Crystals of the CsCl type: Fermi velocity and density of states near the Fermi level

The Fermi velocity and density of states near the Fermi level given here for 11 crystals of the CsCl type come from PW91 calculations in FLEUR. The crystal structures were relaxed beforehand with PBEsol. Mean atomic mass is derived from composition and is not a calculated result.

\begin{tabular}{lrrr}
\hline
crystal & mean Fermi velocity (×10⁵ m/s) & DOS within 0.2 eV of the Fermi level (states/eV per atom) & mean atomic mass (u) \\
\hline
TaRu & 3.16 & 1.49 & 141 \\
NiHg & 5.59 & 0.60 & 130 \\
BeAu & 12.81 & 0.23 & 103 \\
LiAu & 11.14 & 0.24 & 102 \\
FePd & 2.94 & 1.36 & 81 \\
CoRu & 3.30 & 1.63 & 80 \\
TiMo & 4.22 & 1.68 & 72 \\
AlPd & 9.99 & 0.31 & 67 \\
TiCo & 3.42 & 0.98 & 53 \\
TiNi & 3.45 & 1.38 & 53 \\
BeNi & 4.28 & 0.47 & 34 \\
\hline
\end{tabular}

Where the density of states near the Fermi level is higher, the Fermi velocity is mostly lower. The tendency fails for TiMo compared with FePd: density of states near the Fermi level 1.68 states/eV per atom against 1.36 states/eV per atom, yet Fermi velocity 4.22 ×10⁵ m/s against 2.94 ×10⁵ m/s, so its Fermi velocity is higher despite its higher density of states near the Fermi level. Averaged over the 3 crystals that contain titanium, the density of states near the Fermi level is 1.35 states/eV per atom. Over the others it is 0.79 states/eV per atom.